In this table you will find 10 crystals that contain manganese. I computed their net spin moment per atom, formation energy and density of states near the Fermi level with LDA, running VASP 6.6.1.

```
crystal	net moment per atom (μB)	formation energy (eV/atom)	DOS within 0.2 eV of the Fermi level (states/eV per atom)
MnCrTe2 (Pnnm)	0.0	0.1554	0.87
LaMn2BiSb (P3m1)	0.0	0.0009	0.68
TaMnAlRu (F-43m)	0.2	-0.4534	0.92
Mn2CrGaN (P4/mmm)	0.4	-0.4790	1.00
VMnO4 (Cmmm)	0.5	-2.4034	0.52
MnGeO4 (Cmmm)	0.5	-2.0178	0.10
Mn5Mo3 (P4/mmm)	0.5	0.1541	1.55
MnSiSb2 (P3m1)	0.8	0.4866	0.58
Mn6ZnAgN2 (P4/mmm)	0.9	-0.2515	1.01
Mn2Co4SiSb (R-3m)	1.2	-0.1887	0.82
```

In this set, the formation energy and the net spin moment per atom appear to vary independently of each other. I should add that calculations of this kind cannot show whether every crystal here can be made. Some exist only on paper.